## Results for shear modulus and bulk modulus of crystals of space group C2/c that contain oxygen

The following table gives the calculated shear modulus and bulk modulus of 9 crystals of space group C2/c that contain oxygen. The calculations were carried out with rigid-ion Morse in LAMMPS 22 Jul 2025.

```
crystal    shear modulus (GPa)  bulk modulus (GPa)
SiGe2SnO8               143.66              271.32
Al2SiO5                 115.34              269.85
SrNiSi2O6                60.21              112.02
MgZnSi2O6                57.56               96.56
SrZnSi2O6                56.78              109.70
MgTiO3                   40.81               72.21
SrCoGe2O6                39.20               84.67
Ba2MnO3                  27.30               60.11
Sr2MnO3                  24.30               63.00
```

The shear modulus tends to be higher where the bulk modulus is higher. The tendency does not hold for SrZnSi2O6 and MgZnSi2O6. Here SrZnSi2O6 has the higher bulk modulus (109.70 GPa, against 96.56 GPa for MgZnSi2O6), but its shear modulus, 56.78 GPa, is lower than the 57.56 GPa found for MgZnSi2O6. Among the crystals listed, SiGe2SnO8 has the highest bulk modulus, at 271.32 GPa, whereas the lowest bulk modulus, 60.11 GPa, belongs to Ba2MnO3.

Some of these crystals exist only on paper, and calculations of this kind do not show which of them can be made.